For 13 crystals that contain zinc I calculated the effective hole mass and effective electron mass with PBEsol, using Quantum ESPRESSO. The results are in the table. The mean atomic mass did not need a calculation and simply followed from the chemical formula. The calculations did not establish that every crystal here can be made. Several are known only on paper.

| crystal | structure | hole mass (mₑ) | mean atomic mass (u) | electron mass (mₑ) |
|---|---|---|---|---|
| ScZn2CuS4 | I-42m | 1.06 | 46 | 0.711 |
| HfZn2SiO6 | R3 | 1.27 | 43 | 0.363 |
| CaZn2P2 | P-3m1 | 0.22 | 47 | 0.325 |
| CaZn3O4 | P-43m | 0.89 | 38 | 0.249 |
| ZnCdGeSnO6 | R3 | 2.42 | 47 | 0.188 |
| MgZn4SeS4 | R3m | 0.40 | 49 | 0.165 |
| Zn5SeS4 | I-4m2 | 0.35 | 53 | 0.151 |
| MgZnSe2 | Pca2_1 | 0.38 | 62 | 0.145 |
| MgZnSe2 | Pmc2_1 | 0.38 | 62 | 0.143 |
| ZnGaTlO4 | R3m | 0.61 | 58 | 0.125 |
| Zn5Se4S | I-4m2 | 0.24 | 67 | 0.105 |
| ZnCu2GeS4 | Ama2 | 0.25 | 49 | 0.102 |
| CsZnSb | P-6m2 | 0.11 | 107 | 0.051 |

Of all the crystals in the table, ZnCdGeSnO6 came out with the largest effective hole mass, 2.42 mₑ, while CsZnSb came out with the smallest effective hole mass, 0.11 mₑ. The effective hole mass and the mean atomic mass tended to move in opposite directions: where the effective hole mass was larger, the mean atomic mass was mostly lower. One exception was MgZnSe2 (Pca2_1): its effective hole mass was larger than that of CaZn2P2 (0.38 mₑ against 0.22 mₑ), yet its mean atomic mass was higher (62 u against 47 u).